## Computed lattice parameter a and band gap for a set of crystals with the rock-salt structure

The table lists the lattice parameter a and band gap of 6 crystals with the rock-salt structure. All values were calculated with PBE in GPAW 26.7.0.

```
crystal   a (Å)  band gap (eV)
NaCl     5.6789            5.0
KH       5.6891            3.4
MnSe     3.8203            0.6
LuN      4.7641            0.0
InC      4.8194            0.0
PbBi     6.5222            0.0
```

The table shows no clear relation between the band gap and the lattice parameter a.